### Comparing crystals that contain barium by bulk modulus, net spin moment per atom, Debye temperature and longitudinal speed of sound

What follows is a set of 6 crystals that contain barium, with the bulk modulus, net spin moment per atom, Debye temperature and longitudinal speed of sound of each worked out by calculation with PBEsol in the unnamed code.

```
crystal    bulk modulus (GPa)  net moment per atom (μB)  elastic Debye temperature (K)  longitudinal speed of sound (km/s)
Ba2TlRuO6              132.99                     0.300                            377                               5.193
Ba2InOsO6              158.94                     0.300                            437                               5.724
Ba2FeBiO6              136.27                     0.297                            409                               5.463
Ba2AlRuO6              171.76                     0.282                            551                               6.675
Ba2ZrRuO6              177.38                     0.200                            520                               6.648
Ba2TaRuO6              187.85                     0.099                            480                               6.168
```

The bulk modulus spans the range from 132.99 GPa for Ba2TlRuO6 to 187.85 GPa for Ba2TaRuO6. Where the net spin moment per atom is larger, the bulk modulus is usually lower. The comparison of Ba2InOsO6 with Ba2FeBiO6 goes against the trend. With 0.300 μB to 0.297 μB, Ba2InOsO6 has the larger net spin moment per atom, but with 158.94 GPa to 136.27 GPa, its bulk modulus is the higher of the two.